Calculations with LDA, run in CP2K, supplied the density and mean nearest-neighbour distance of the 10 crystals of two elements collected in the table below. The mean atomic mass shown alongside follows from the formula alone and is not a calculated result.

```
crystal	structure	density (g/cm³)	mean atomic mass (u)	mean nearest-neighbour distance (Å)
Bi2Te3	C2/c	8.0	160.2	2.9750
Zn3Bi2	Pn-3m	7.8	122.8	2.7668
CdSe	Cmcm	6.7	95.7	2.7188
Mg2Bi	P6/mmm	5.6	85.9	3.0726
HgO2	Pa-3	9.7	77.5	1.7549
SiGe	Pmma	4.1	50.4	2.3594
Ni3S4	Fd-3m	5.2	43.5	2.1547
Mg5In	P-62m	2.9	39.4	3.1471
MgCl2	Cmcm	2.1	31.7	2.4101
NaCl	Cmcm	2.3	29.2	2.7256
```

Knowing the mean nearest-neighbour distance of a crystal here says little about its mean atomic mass, as the two do not follow each other in any clear way. CdSe and NaCl are almost identical in mean nearest-neighbour distance, at 2.7188 Å and 2.7256 Å, yet their mean atomic mass differs clearly: 95.7 u against 29.2 u. HgO2 has the smallest mean nearest-neighbour distance in the table (1.7549 Å), and Mg5In the largest (3.1471 Å).